## Summary of formation energy, volume per atom and net spin moment per atom in crystals of space group P-62m

This table covers 16 crystals of space group P-62m. Their formation energy, volume per atom and net spin moment per atom were calculated in VASP 6.6.1 at the PBE level. PBE usually gives volumes slightly larger than measured, and so densities slightly too low.

| crystal | formation energy (eV/atom) | volume per atom (Å³) | net moment per atom (μB) |
|---|---|---|---|
| Ni6Cu3Pt3C5 | 0.449 | 10.3 | 0.00 |
| Cr4AsPC | −0.200 | 11.5 | 0.00 |
| Mg3Ga9NiSi5 | −0.004 | 17.5 | 0.00 |
| HfCdNi | −0.194 | 17.3 | 0.00 |
| Sc3Co2RhSn3 | −0.581 | 18.3 | 0.07 |
| Mg3V9FeSi5 | −0.141 | 14.7 | 0.13 |
| ZrHfFe2Si2 | −0.714 | 14.8 | 0.23 |
| Mn3Pd9B5 | −0.122 | 12.6 | 0.24 |
| VIrSi | −0.618 | 14.1 | 0.45 |
| FeCuP | −0.070 | 12.0 | 0.63 |
| Sc3Mn3SiGe2 | −0.616 | 16.1 | 0.69 |
| Fe3Pt3SbAs2 | 0.063 | 15.7 | 0.90 |
| LuMn2Ga2Ni | −0.255 | 15.9 | 0.92 |
| Fe2P | −0.473 | 11.1 | 0.99 |
| Mn6Ga5Si2 | 0.093 | 15.3 | 1.11 |
| MnFeAs | −0.211 | 13.0 | 1.48 |

Taken as a group, the 5 crystals that contain manganese have a mean net spin moment per atom of 0.89 μB, while the others have one of 0.31 μB. No clear link between formation energy and net spin moment per atom appears in these data.